Crystals that contain magnesium, density, density of states near the Fermi level, volume per atom and formation energy

The table lists density, density of states near the Fermi level, volume per atom and formation energy for 8 crystals that contain magnesium, calculated with vdW-DF in SIESTA 5.4.2.

```
crystal                    density (g/cm³)  DOS within 0.2 eV of the Fermi level (states/eV per atom)  volume per atom (Å³)  formation energy (eV/atom)
YMg3 (Fm-3m)                          2.70                                                      0.472                24.920                       -0.09
LaMg3 (Fm-3m)                         3.25                                                      0.518                27.082                       -0.13
CaMg3 (Fm-3m)                         1.77                                                      0.592                26.430                       -0.08
SrMg3 (Fm-3m)                         2.30                                                      0.679                28.996                       -0.06
MgZn2 (cubic Laves)                   5.07                                                      0.237                16.919                       -0.15
LiMgH2 (P4/mmm)                       1.11                                                      0.227                12.407                       -0.09
Li2Mg (cubic Laves)                   1.05                                                      0.528                20.102                       -0.01
MgTaO3 (cubic perovskite)             6.46                                                      0.317                13.010                       -2.55
```

In most cases, the larger the volume per atom, the higher the density of states near the Fermi level. Against the tendency: volume per atom 24.920 Å³ for YMg3 and 20.102 Å³ for Li2Mg, density of states near the Fermi level 0.472 states/eV per atom and 0.528 states/eV per atom. The density of states near the Fermi level of YMg3 is thus lower despite its larger volume per atom. Of the crystals listed, SrMg3 has the highest density of states near the Fermi level and LiMgH2 the lowest.